Formation energy and mean nearest-neighbour distance of crystals that contain carbon

For 8 crystals that contain carbon, formation energy and mean nearest-neighbour distance were calculated with PBE, using CP2K. The results are collected below. Mean atomic masses are taken from the formulas, not from the calculations.

\begin{tabular}{lrrrr}
\hline
crystal & structure & mean atomic mass (u) & formation energy (eV/atom) & mean nearest-neighbour distance (Å) \\
\hline
Ta2GeSnC2 & P3m1 & 96.21 & 0.3675 & 2.1933 \\
Zr2Hf4CS5 & Cm & 89.06 & -1.3594 & 2.4491 \\
ZrHf2C2N & P-3m1 & 81.04 & -1.3777 & 2.2794 \\
LiPb2C4 & Amm2 & 67.05 & 0.6765 & 1.8503 \\
Zr2Hf2Nb2C3N3 & Pm & 66.94 & -1.3047 & 2.2491 \\
Zr2Si3Ge3C2 & R3m & 50.86 & 0.1848 & 2.2019 \\
LaNi2B2C & I4/mmm & 48.32 & -0.4382 & 1.9051 \\
Si4GeSnC2 & Cm & 40.96 & 0.4967 & 1.9863 \\
\hline
\end{tabular}

In general, the formation energy decreases as the mean nearest-neighbour distance increases, though not in every case. Ta2GeSnC2 and LaNi2B2C go against this. Ta2GeSnC2 has the larger mean nearest-neighbour distance (2.1933 Å against 1.9051 Å), yet its formation energy, 0.3675 eV/atom, is higher than that of LaNi2B2C, −0.4382 eV/atom. The mean nearest-neighbour distance ranges from 1.8503 Å for LiPb2C4 to 2.4491 Å for Zr2Hf4CS5.

Some of these crystals exist only on paper. Calculations like these cannot tell whether each of them can be made.